This table holds calculated minimum optical phonon frequency and density for 12 crystals of space group I-42m. The method is MACE-MPA-0, and the program is MACE. Mean atomic masses are fixed by the formulas and need no calculation.

| crystal | min. optical phonon at Γ (cm⁻¹) | mean atomic mass (u) | density (g/cm³) |
|---|---|---|---|
| BaRu2PbO6 | −59 | 64.3 | 8.123 |
| NaLaPb2O6 | −161 | 67.2 | 7.468 |
| CaSn2PbO6 | −135 | 58.1 | 7.171 |
| NaLaSn2O6 | −138 | 49.5 | 6.197 |
| Cu2HgSiTe4 | 39 | 108.3 | 6.175 |
| NaLaGe2O6 | −82 | 40.3 | 6.055 |
| BaZrAl2O6 | −241 | 37.9 | 5.635 |
| SrLaTi2O6 | −41 | 41.8 | 5.632 |
| AlCu2AgTe4 | 46 | 96.5 | 5.612 |
| LaTi2FeO6 | −153 | 38.6 | 5.496 |
| ScAl2InO6 | −292 | 31.0 | 5.170 |
| Ga3AlAs4 | 85 | 67.0 | 4.717 |

A higher mean atomic mass tends to go with a higher minimum optical phonon frequency. Against this tendency, the mean atomic mass of NaLaPb2O6 exceeds that of SrLaTi2O6 (67.2 u against 41.8 u), while its minimum optical phonon frequency is lower: −161 cm⁻¹ against −41 cm⁻¹. Of all entries, Ga3AlAs4 has the highest minimum optical phonon frequency (85 cm⁻¹) and ScAl2InO6 the lowest (−292 cm⁻¹). Replacing one element by its heavier group neighbours lowers the minimum optical phonon frequency each time: NaLaGe2O6 −82 cm⁻¹, NaLaSn2O6 −138 cm⁻¹, NaLaPb2O6 −161 cm⁻¹. Mean minimum optical phonon frequency: −145 cm⁻¹ for the 9 crystals that contain oxygen, 57 cm⁻¹ for the rest. Any negative value in the table is an imaginary frequency, which shows that the structure is not stable in this form. Calculations of this kind leave open whether all these crystals can be made. Some of them exist only on paper.